The table lists the elastic constant C33 and linear thermal expansion coefficient at 300 K of 8 crystals of space group P6_3/mmc, calculated with PBEsol in VASP. The mean atomic mass is taken from the formula rather than from the calculations.

```
crystal,C33 (GPa),linear thermal expansion at 300 K (×10⁻⁶/K),mean atomic mass (u)
MoB2,887,4,39
Li2CuAs,88,17,38
ZrBeSi,237,7,43
BaLiBi,39,14,118
K3As,32,35,48
KLiTe,22,24,58
SrAuSb,60,15,135
KHgAs,28,25,105
```

Of all entries, MoB2 has the highest elastic constant C33 (887 GPa) and KLiTe the lowest (22 GPa). Across the table, the linear thermal expansion coefficient at 300 K tends to be smaller in crystals whose elastic constant C33 is higher. The tendency does not hold for Li2CuAs and BaLiBi. Although the elastic constant C33 of Li2CuAs, 88 GPa, is higher than that of BaLiBi, 39 GPa, its linear thermal expansion coefficient at 300 K of 17 ×10⁻⁶/K is larger than the 14 ×10⁻⁶/K of BaLiBi.